## Crystals of space group P-3m1: mean nearest-neighbour distance, elastic constant C44 and Debye temperature

What follows is a table of 16 crystals of space group P-3m1. For each, the mean nearest-neighbour distance, elastic constant C44 and Debye temperature come from calculations with PBEsol, carried out in the unnamed plane-wave code.

| crystal | mean nearest-neighbour distance (Å) | C44 (GPa) | elastic Debye temperature (K) |
|---|---|---|---|
| LaCd2Ge2 | 2.78 | 13 | 204.41 |
| Y3Mg2Zn | 3.15 | 21 | 277.45 |
| La2Se3 | 2.97 | 35 | 181.01 |
| Ti3Ni2 | 2.50 | 37 | 325.55 |
| Y2Se3 | 2.82 | 38 | 188.38 |
| Cd3SeS2 | 2.73 | 39 | 283.11 |
| AlCu2Ag | 2.58 | 47 | 331.87 |
| SiGe5 | 2.42 | 47 | 384.04 |
| Nb3SnPb2O9 | 2.18 | 81 | 302.27 |
| AlGa2InO6 | 1.96 | 99 | 543.62 |
| TiCrSb2 | 2.71 | 102 | 330.75 |
| TiAl2Ru3 | 2.58 | 106 | 512.90 |
| LaScAl2O6 | 1.93 | 119 | 562.56 |
| Ti3Mo3C2N4 | 2.15 | 143 | 732.49 |
| Nb4Si2CN | 2.30 | 190 | 539.79 |
| HfW2C3 | 2.19 | 235 | 533.90 |

Of all the crystals in the table, HfW2C3 has the highest elastic constant C44, at 235 GPa, and LaCd2Ge2 has the lowest, at 13 GPa. Crystals with a higher elastic constant C44 tend to have a higher Debye temperature as well. One exception is HfW2C3. Its elastic constant C44 of 235 GPa is higher than the 119 GPa of LaScAl2O6, but its Debye temperature, at 533.90 K, is lower than that of LaScAl2O6, at 562.56 K. A further exception appears with La2Se3 and LaCd2Ge2. The elastic constant C44 of La2Se3 is higher, at 35 GPa compared with 13 GPa for LaCd2Ge2, but its Debye temperature, 181.01 K, is lower than that of LaCd2Ge2, which is 204.41 K. On average, the elastic constant C44 is 189 GPa for the 3 crystals that contain carbon and 60 GPa for the remaining ones. A calculation of this sort does not reveal whether all of these crystals can be synthesised. Several may exist only on paper.